The table lists the Young's modulus and formation energy of 16 crystals of space group C2/m, calculated with PET-OMat-S+D3(BJ) in UPET.

<table>
<tr><th>crystal</th><th>Young's modulus (GPa)</th><th>formation energy (eV/atom)</th></tr>
<tr><td>Sb6Te7Se2</td><td>46.9</td><td>−0.153</td></tr>
<tr><td>Sb2TeSeS</td><td>40.9</td><td>−0.259</td></tr>
<tr><td>InBiSe3</td><td>46.3</td><td>−0.449</td></tr>
<tr><td>GaIn2Se3</td><td>38.6</td><td>−0.476</td></tr>
<tr><td>GaInSe2</td><td>38.4</td><td>−0.478</td></tr>
<tr><td>NbBiI8</td><td>17.0</td><td>−0.702</td></tr>
<tr><td>In2IBr</td><td>20.8</td><td>−0.783</td></tr>
<tr><td>ZrPtS4</td><td>64.0</td><td>−0.974</td></tr>
<tr><td>NbBiBr8</td><td>15.5</td><td>−1.004</td></tr>
<tr><td>Sc4GaInN6</td><td>289.0</td><td>−1.397</td></tr>
<tr><td>Y2ScInN4</td><td>263.0</td><td>−1.441</td></tr>
<tr><td>Y2ScGaN4</td><td>233.7</td><td>−1.452</td></tr>
<tr><td>Hf3Se2S4</td><td>67.7</td><td>−1.583</td></tr>
<tr><td>Sc9AlIn2N12</td><td>337.6</td><td>−1.659</td></tr>
<tr><td>Y2ScAlN4</td><td>280.4</td><td>−1.678</td></tr>
<tr><td>Sc9Al2InN12</td><td>358.9</td><td>−1.778</td></tr>
</table>

There is a tendency for the Young's modulus to be lower in crystals whose formation energy is higher. One exception is Sb6Te7Se2. Its formation energy is higher than that of NbBiBr8 (−0.153 eV/atom against −1.004 eV/atom), but its Young's modulus, 46.9 GPa, is higher than that of NbBiBr8, 15.5 GPa. For Y2ScAlN4 280.4 GPa, Y2ScGaN4 233.7 GPa, Y2ScInN4 263.0 GPa, where only one element changes down its group, the Young's modulus rises at some steps and falls at others.